Crystals of space group Pm-3m: calculated shear modulus, mean nearest-neighbour distance and elastic constant C44

The table below lists the shear modulus, mean nearest-neighbour distance and elastic constant C44 of 12 crystals of space group Pm-3m, calculated with PET-OMat-S in UPET 0.3.1. Unlike the other columns, the mean atomic mass is obtained from the formula rather than from the calculations.

| crystal | shear modulus (GPa) | mean nearest-neighbour distance (Å) | C44 (GPa) | mean atomic mass (u) |
|---|---|---|---|---|
| ScTi3N4 | 164 | 2.1564 | 153.7 | 30.57 |
| CoW15 | 129 | 2.7412 | 132.9 | 176.03 |
| AlFe3C | 131 | 2.0221 | 107.7 | 41.31 |
| TlMo3N | 104 | 2.2708 | 86.1 | 101.25 |
| Co4C | 85 | 2.0110 | 62.9 | 49.55 |
| SrCd3O4 | 49 | 2.4472 | 48.7 | 61.11 |
| Ni3AgC | 63 | 2.0698 | 47.7 | 59.19 |
| ZnNi3C | 65 | 2.0365 | 40.9 | 50.69 |
| Mg3PbS4 | 40 | 2.7474 | 33.7 | 51.04 |
| Fe4N | 34 | 2.0477 | 25.2 | 47.48 |
| Sc4Se3S | 32 | 2.7106 | 15.5 | 56.10 |
| Ag3SbTe4 | 15 | 2.9912 | 7.3 | 119.47 |

For most pairs of crystals, the one with the higher shear modulus also has the higher elastic constant C44. The comparison of ZnNi3C with SrCd3O4 departs from the trend: the shear modulus is 65 GPa for ZnNi3C and 49 GPa for SrCd3O4, but the elastic constant C44 is 40.9 GPa and 48.7 GPa, so ZnNi3C has the lower value. Of all entries, ScTi3N4 shows the highest shear modulus and Ag3SbTe4 the lowest, with values of 164 GPa and 15 GPa.